# Arsenic-doped crystals: density of states near the Fermi level and substitution energy

For 8 arsenic-doped crystals I have computed the density of states near the Fermi level and substitution energy with r2SCAN+D3(BJ), using GPAW. The results are collected in the table below.

```
crystal,crystal structure,defect,DOS within 0.4 eV of the Fermi level (states/eV per atom),substitution energy (eV)
Hf2TeSe2S,P3m1,"As-doped, cell of 24 atoms",0.19,1.0
NbSn2S6,P-3m1,"As-doped, cell of 36 atoms",0.21,1.6
TiSnSe4,P2/m,"As-doped, cell of 24 atoms",0.23,1.1
NbWMo2Se8,Pmm2,"As-doped, cell of 24 atoms",0.28,1.7
ReW2MoSe8,Pmm2,"As-doped, cell of 24 atoms",0.31,1.2
TaWSe4,P-3m1,"As-doped, cell of 36 atoms",0.35,1.8
NbMoSe3S,P3m1,"As-doped, cell of 36 atoms",0.37,2.2
TaMoS4,Pmmn,"As-doped, cell of 24 atoms",0.44,2.5
```

The substitution energy ranges from 1.0 eV for As-doped Hf2TeSe2S to 2.5 eV for As-doped TaMoS4. A higher substitution energy goes, in most cases, with a higher density of states near the Fermi level. I note an exception in As-doped NbSn2S6 and As-doped TiSnSe4. Although As-doped NbSn2S6 has a higher substitution energy (1.6 eV) than As-doped TiSnSe4 (1.1 eV), its density of states near the Fermi level of 0.21 states/eV per atom is lower than the 0.23 states/eV per atom found for As-doped TiSnSe4. If I take only the 4 crystals that contain molybdenum, the mean substitution energy comes to 1.9 eV. The remaining crystals give a mean of 1.4 eV.